For 12 point defects in crystals that contain sulfur I computed distance to the site's neighbours and change in volume per atom at the PET-OMat-S+D3(BJ) level in UPET 0.3.1. The table gives the values.

| crystal | crystal structure | defect | mean distance to neighbours (Å) | change in volume (%) |
|---|---|---|---|---|
| KNiPS4 | P4_2/mnm | Cs-doped, cell of 28 atoms | 3.54 | 4.279 |
| W4Se3S5 | Cm | 12.5% Sb | 2.67 | 3.065 |
| AlPS4 | I222 | 4.17% I | 2.68 | 2.312 |
| AlInS3 | R3c | Br-doped, cell of 30 atoms | 2.81 | 1.768 |
| Mo2SeS3 | P3m1 | 8.33% Sb | 2.74 | 1.478 |
| BaS | I4/mmm | 6.25% Sb, +1% biaxial strain in the (001) plane | 3.33 | 0.974 |
| Zn6SeS5 | P3m1 | 6.67% P | 2.28 | 0.401 |
| ZrHf4S10 | C2/m | 5% As | 2.67 | 0.240 |
| MoS2 | P6_3/mmc | W-doped, +0.75% biaxial strain in the (0001) plane, cell of 24 atoms | 2.40 | 0.083 |
| In4Se3S | P3m1 | Si-doped, cell of 32 atoms | 2.31 | −0.879 |
| MoSeS | P-3m1 | N-doped, cell of 24 atoms | 2.00 | −0.929 |
| ZrSnSe2S2 | P3m1 | V-doped, cell of 24 atoms | 2.47 | −2.734 |

Of all the crystals, Cs-doped KNiPS4 has the largest change in volume per atom, at 4.279 %, and V-doped ZrSnSe2S2 has the smallest, at −2.734 %. On the whole, a larger change in volume per atom goes with a larger distance to the site's neighbours in this table. This does not hold for W4Se3S5 with 12.5% Sb and BaS with 6.25% Sb. Although W4Se3S5 with 12.5% Sb has the larger change in volume per atom (3.065 % against 0.974 %), its distance to the site's neighbours of 2.67 Å is smaller than that of BaS with 6.25% Sb, 3.33 Å.